Calculations with r2SCAN0 in the unnamed plane-wave code give the band gap and volume per atom of the 16 crystals of three elements listed in the table below.

```
crystal      structure  band gap (eV)  volume per atom (Å³)
Cu4SeO           P-43m            3.4                  17.5
LiAlTe2          I-42d            4.0                  29.8
Cs2Sn2O3          R-3m            2.5                  25.7
Cu8SeO3          F-43m            3.1                  15.3
Cs2Ge2O3          R-3m            2.8                  23.3
GePb4Te5          R-3m            1.7                  32.8
HfSiO4        I4_1/amd            8.5                  10.6
TiPtGe    half-Heusler            2.5                  17.2
HfSnO4          I4_1md            5.5                  12.1
Ca3Nb2O8          C2/m            6.8                  14.4
TiPdGe    half-Heusler            1.7                  16.9
MgCdTe2             Cm            3.3                  34.1
LaVO4           I4_1/a            5.9                  13.3
Cu8Se3O          F-43m            3.5                  20.7
TiSnO4          I4_1md            4.6                  11.0
YVO4            I4_1/a            5.7                  11.6
```

- The largest volume per atom in the table belongs to MgCdTe2 (34.1 Å³), the smallest to HfSiO4 (10.6 Å³).
- On the whole, the volume per atom is smaller where the band gap is larger. This is a tendency, not a strict law.
- One departure from the rule is found in LiAlTe2, whose band gap of 4.0 eV is larger than the 1.7 eV of TiPdGe, while its volume per atom of 29.8 Å³ is larger than the 16.9 Å³ of TiPdGe.